## Crystals of three elements: formation energy and elastic constant C12

Calculated formation energy and elastic constant C12 are given for 14 crystals of three elements. The calculations used MACE-MPA-0 and were run in MACE 0.3.16.

| crystal | formation energy (eV/atom) | C12 (GPa) |
|---|---|---|
| Sr3Rh2O7 (I4/mmm) | -1.929 | 80.92 |
| Hf4AlN3 (P6_3/mmc) | -1.444 | 118.63 |
| Ti3Si3N8 (P-6) | -1.143 | 105.64 |
| ScB4N5 (R3m) | -0.924 | 172.58 |
| ZrCr4N5 (R-3m) | -0.642 | 151.37 |
| CdPbO3 (cubic perovskite) | -0.599 | 42.35 |
| Ti4Al3C6 (P6_3/mmc) | -0.544 | 163.86 |
| GaNi5P (P4/mmm) | -0.423 | 138.92 |
| ZrCo2Pt2 (I4/mmm) | -0.344 | 174.20 |
| PrMgCd2 (Heusler) | -0.339 | 34.84 |
| KNaAu2 (P4/mmm) | -0.277 | 16.83 |
| MnNi2Sn (Heusler) | -0.195 | 138.05 |
| In2SbP (R-3m) | 0.018 | 41.40 |
| Co2NiSn (F-43m) | 0.065 | 170.87 |

The formation energy and the elastic constant C12 show no consistent trend with respect to each other here.